For 11 crystals with the rock-salt structure, the lattice parameter a, density and band gap were calculated with PBE+D4. The calculations were performed with VASP, and the results are collected in the table. The mean atomic mass is given for reference and is derived from the chemical formula alone. Calculations with PBE+D4 typically underestimate band gaps compared with measurement.

| crystal | a (Å) | mean atomic mass (u) | density (g/cm³) | band gap (eV) |
|---|---|---|---|---|
| BiSb | 6.30 | 165.4 | 8.803 | 0.00 |
| BiSe | 6.07 | 144.0 | 8.543 | 0.00 |
| CsBr | 7.30 | 106.4 | 3.634 | 4.35 |
| GaSe | 5.44 | 74.3 | 6.142 | 0.00 |
| GaAs | 5.31 | 72.3 | 6.434 | 0.00 |
| CdS | 5.43 | 72.2 | 5.992 | 0.25 |
| CdO | 4.74 | 64.2 | 8.001 | 0.00 |
| NaBr | 5.94 | 51.4 | 3.257 | 4.20 |
| CaS | 5.66 | 36.1 | 2.640 | 2.32 |
| MgO | 4.22 | 20.2 | 3.567 | 4.69 |
| NaH | 4.79 | 12.0 | 1.448 | 3.80 |

The density is highest for BiSb (8.803 g/cm³) and lowest for NaH (1.448 g/cm³). Where the density is higher, the mean atomic mass is mostly higher too. One deviation from the trend is found when CdO is compared with CsBr: with a higher density (8.001 g/cm³ against 3.634 g/cm³), CdO nevertheless has a mean atomic mass that is lower (64.2 u against 106.4 u). Although the atoms of CsBr are heavier, CsBr is the less dense of the two, because they take up more room (48.6 Å³ per atom against 13.3 Å³ for CdO).